# Effective electron mass, volume per atom and density for crystals that contain lead

The table lists the effective electron mass, volume per atom and density of 14 crystals that contain lead, calculated with r2SCAN in VASP 6.6.1.

| crystal | electron mass (mₑ) | volume per atom (Å³) | density (g/cm³) |
|---|---|---|---|
| Sc2PbB2Se7 (R32) | 2.260 | 34.2 | 3.53 |
| Mg2SiPbP4 (I-4) | 0.359 | 23.5 | 3.60 |
| CsPbIBr2 (P4/mmm) | 0.188 | 45.0 | 4.62 |
| Cs2ZnPbBr6 (P4/mmm) | 0.356 | 36.2 | 4.66 |
| MgPbSeS (P3m1) | 0.451 | 30.5 | 4.67 |
| BaCa2PbBiSbS (I4mm) | 0.331 | 34.5 | 5.42 |
| Ca2SnPbO6 (Fm-3m) | 0.163 | 13.9 | 6.01 |
| Zn2Hg2PbS5 (Imm2) | 0.475 | 24.4 | 6.12 |
| BaZr2PbO6 (Amm2) | 0.656 | 14.8 | 6.99 |
| Cd2Pb3Te4Se (Cm) | 0.190 | 31.3 | 7.61 |
| CaMoPb2O6 (Fm-3m) | 0.745 | 14.1 | 7.61 |
| Pb4TeSe2S (I4/mmm) | 0.150 | 30.3 | 7.87 |
| TiSnPb2O6 (R3m) | 1.011 | 13.1 | 8.59 |
| TiSnPb2O6 (P4/mmm) | 0.304 | 12.9 | 8.70 |

There is a general tendency for the density to be lower in crystals where the volume per atom is larger. Compare Pb4TeSe2S and Ca2SnPbO6: the volume per atom of Pb4TeSe2S is larger (30.3 Å³ against 13.9 Å³), while its density of 7.87 g/cm³ is higher than the 6.01 g/cm³ of Ca2SnPbO6. Pb4TeSe2S has the larger volume per atom but still the higher density. The reason is its mean atomic mass of 143.30 u, against 50.21 u for Ca2SnPbO6. Density is mass over volume, and here the mass difference dominates. Across the table the density ranges from 3.53 g/cm³ for Sc2PbB2Se7 to 8.70 g/cm³ for TiSnPb2O6 (P4/mmm).